Band gaps of crystals of space group R3: calculated values

The table lists the band gaps of 12 crystals of space group R3, calculated with PBEsol in ABINIT. Unlike the other columns, the mean atomic mass is fixed by the formula alone.

```
crystal     band gap (eV)  mean atomic mass (u)
LuYSc2O6              4.3                    45
LuAlGa2S6             1.3                    53
Li2TiTeO6             2.3                    29
Na4I3BrO12            3.8                    37
Li2TiMoO6             3.2                    25
ScTiAl2O6             0.0                    24
YAlGa2O6              3.3                    35
Li2ZrMoO6             3.2                    30
Lu2AlGaO6             4.1                    54
AlGaO3                3.9                    29
AlGa3Se6              0.0                    71
TiAlBi2O6             0.0                    59
```

Averaged over the 4 crystals that contain titanium, the band gap is 1.4 eV. Over the remaining crystals it is 3.0 eV. No clear relation between the band gap and the mean atomic mass is apparent in these data.

Whether all listed crystals can be made is not established by these calculations. Some are known only on paper.